Computed maximum atomic spin moment, surface energy and mean nearest-neighbour distance of films with (111) faces

The maximum atomic spin moment, surface energy and mean nearest-neighbour distance in the following table are calculated values. They were obtained with PBE in VASP for 9 films with (111) faces.

| crystal | crystal structure | film | max. spin moment of an atom (μB) | surface energy (J/m²) | mean nearest-neighbour distance (Å) |
|---|---|---|---|---|---|
| InNi3(111) | Cu3Au type | 8.6 Å | 0.30 | 1.2 | 2.55 |
| GaNi3(111) | Cu3Au type | 4.1 Å | 0.39 | 1.6 | 2.46 |
| Ni(111) | fcc | 22.3 Å | 0.67 | 1.9 | 2.48 |
| Co3Cu(111) | Cu3Au type | 4.1 Å | 1.80 | 1.8 | 2.40 |
| Co(111) | Fd-3m | 13.2 Å | 1.83 | 2.4 | 2.39 |
| Co3Ag(111) | Cu3Au type | 4.3 Å | 1.87 | 1.3 | 2.42 |
| Fe3Ni(111) | Cu3Au type | 6.2 Å | 2.72 | 2.1 | 2.52 |
| Fe(111) | bcc | 8.2 Å | 2.81 | 2.7 | 2.39 |
| FeNi3(111) | Cu3Au type | 4.1 Å | 2.91 | 2.0 | 2.42 |

On the whole, the maximum atomic spin moment rises with the surface energy: where the surface energy is higher, the maximum atomic spin moment is mostly larger too. Ni(111) and Co3Ag(111) go against this tendency. The surface energy is 1.9 J/m² for Ni(111) and 1.3 J/m² for Co3Ag(111), so it is higher for Ni(111), but the maximum atomic spin moment of Ni(111) is smaller: 0.67 μB compared with 1.87 μB. If you split the table into the 3 crystals that contain iron and the rest, the mean maximum atomic spin moment is 2.81 μB for the first group and 1.14 μB for the second.